The minimum direct gaps were calculated for 9 crystals of space group R3m. The method is HSEsol. The program is VASP 6.6.1. The crystal structures were relaxed beforehand with a different method, PBEsol. Note on the mean atomic mass: it is taken from the formula. It was not calculated.

| crystal | mean atomic mass (u) | minimum direct gap (eV) |
|---|---|---|
| Al2O3 | 20.39 | 5.9 |
| SiC | 20.05 | 4.2 |
| ZrTiPb2O6 | 64.95 | 4.2 |
| BaSrTi2O6 | 41.67 | 3.5 |
| KIO3 | 42.80 | 2.6 |
| MgZnTe2 | 86.22 | 2.2 |
| Si7Ge3 | 41.45 | 1.7 |
| HgZnTe2 | 130.29 | 0.7 |
| RbGeI3 | 107.76 | 0.5 |

The minimum direct gap ranges from 0.5 eV for RbGeI3 to 5.9 eV for Al2O3. Crystals with a higher mean atomic mass mostly have a smaller minimum direct gap. Compare ZrTiPb2O6 and Si7Ge3. ZrTiPb2O6 has a higher mean atomic mass, 64.95 u against 41.45 u. Yet its minimum direct gap is larger, 4.2 eV against 1.7 eV. Mean minimum direct gap of the 4 crystals that contain oxygen: 4.0 eV. Mean minimum direct gap of the others: 1.9 eV.